### Minimum direct gap and ionisation energy of films that contain zinc from calculation

Collected here are the minimum direct gap and ionisation energy of 8 films that contain zinc. None of the values is taken from experiment, since each was obtained in an HSE06 calculation with VASP. The geometries entering the calculations had been obtained earlier by relaxation with PBEsol.

```
crystal	crystal structure	film	minimum direct gap (eV)	ionisation energy (eV)
Zn3Hg3Se4S2(100)	–	11 Å, S at the surface	1.9	6.226
MgZnPI(11-20)	P3m1	6.4 Å	2.5	5.696
ZnSe(110)	zinc blende	6.0 Å	3.1	6.284
Mg5Zn5Te6Se4(110)	–	11 Å, Se at the surface	2.6	6.056
Mg5Zn5Te6S4(110)	–	11 Å, S at the surface	2.4	5.936
HgZnTe2(11-20)	R3m	8.9 Å	1.8	5.518
Zn3Cd2Se2S3(11-20)	R3m	6.0 Å	3.2	6.598
MgZnSe2(10-10)	P6_3mc	7.1 Å	2.6	6.494
```

The ionisation energy and the minimum direct gap broadly rise together: crystals whose ionisation energy is higher usually also have a larger minimum direct gap. One pair that departs from this trend is Zn3Hg3Se4S2(100) and MgZnPI(11-20). Although the ionisation energy of Zn3Hg3Se4S2(100) is higher (6.226 eV compared with 5.696 eV), its minimum direct gap of 1.9 eV is smaller than the 2.5 eV found for MgZnPI(11-20).